# Point defects in crystals that contain tellurium, calculated density of states near the Fermi level and change in volume per atom

The density of states near the Fermi level and change in volume per atom given here for 14 point defects in crystals that contain tellurium come from HSE06 calculations in the unnamed plane-wave code.

```
crystal        crystal structure                      defect  DOS within 0.4 eV of the Fermi level (states/eV per atom)  change in volume (%)
GaTe                   rock salt  Se-doped, cell of 32 atoms                                                      0.344                -1.135
Ag2HgSnTe2Se2               Fmm2  Ga-doped, cell of 32 atoms                                                      0.188                -1.823
InTe                   rock salt  Bi-doped, cell of 32 atoms                                                      0.405                 1.278
Zr5Te4                      I4/m  Se-doped, cell of 27 atoms                                                      0.524                -0.995
PdTe2                  CdI2 type  Ni-doped, cell of 27 atoms                                                      0.362                -0.643
GeSn2Te4                     P-1  Sb-doped, cell of 35 atoms                                                      0.311                 0.384
La4InTe3                  I4/mmm  Ga-doped, cell of 32 atoms                                                      0.334                -0.724
NbTe2                       C2/m  Se-doped, cell of 27 atoms                                                      0.327                -0.584
ScInTe2                      R3m  Bi-doped, cell of 28 atoms                                                      0.110                -0.429
Hf5Te4                      I4/m   P-doped, cell of 27 atoms                                                      0.460                -1.141
PdTe                   NiAs type  Se-doped, cell of 32 atoms                                                      0.405                -0.901
PtTe2                  CdI2 type  Cl-doped, cell of 27 atoms                                                      0.298                 1.291
La2SbTe3                  P4/nmm                     16.7% P                                                      0.141                -4.049
ZrTe                     WC type  Hf-doped, cell of 36 atoms                                                      0.143                -0.120
```

Knowing the density of states near the Fermi level says little here about the change in volume per atom. Similar density of states near the Fermi level does not imply similar change in volume per atom: La2SbTe3 with 16.7% P and Hf-doped ZrTe have 0.141 states/eV per atom and 0.143 states/eV per atom but -4.049 % and -0.120 %. Of these crystals, Se-doped Zr5Te4 has the highest density of states near the Fermi level, at 0.524 states/eV per atom, and Bi-doped ScInTe2 the lowest density of states near the Fermi level, at 0.110 states/eV per atom.